## Computed distance to the site's neighbours, change in volume per atom and density of states near the Fermi level of point defects in crystals that contain platinum

The table lists distance to the site's neighbours, change in volume per atom and density of states near the Fermi level for 7 point defects in crystals that contain platinum. All values were calculated with r2SCAN+D3(BJ) in VASP 6.6.1.

```
crystal    crystal structure                      defect  mean distance to neighbours (Å)  change in volume (%)  DOS within 0.4 eV of the Fermi level (states/eV per atom)
PtPBr                   P3m1   O-doped, cell of 27 atoms                           2.1705                -2.817                                                       0.16
ZrPtSe2S2               P3m1  As-doped, cell of 24 atoms                           2.6676                -2.466                                                       0.18
PtTeS                  P-3m1  Sb-doped, cell of 24 atoms                           2.6622                -0.693                                                       0.40
Pt2SnSe6               P-3m1                    12.5% In                           2.7051                 0.477                                                       0.15
Pt2TeSe3                P3m1                     8.33% I                           2.7429                 2.529                                                       0.36
Pt3TeSe4S                 Cm   I-doped, cell of 27 atoms                           2.7761                 3.082                                                       0.28
PtSe2              CdI2 type  Te-doped, cell of 27 atoms                           2.7528                 3.563                                                       0.21
```

A larger distance to the site's neighbours mostly goes with a larger change in volume per atom. This is a tendency, not a strict rule. The tendency fails for As-doped ZrPtSe2S2 and Sb-doped PtTeS. The distance to the site's neighbours is 2.6676 Å for As-doped ZrPtSe2S2 and 2.6622 Å for Sb-doped PtTeS. The change in volume per atom is -2.466 % for As-doped ZrPtSe2S2 and -0.693 % for Sb-doped PtTeS, so that of As-doped ZrPtSe2S2 is smaller. The distance to the site's neighbours ranges from 2.1705 Å for O-doped PtPBr to 2.7761 Å for I-doped Pt3TeSe4S.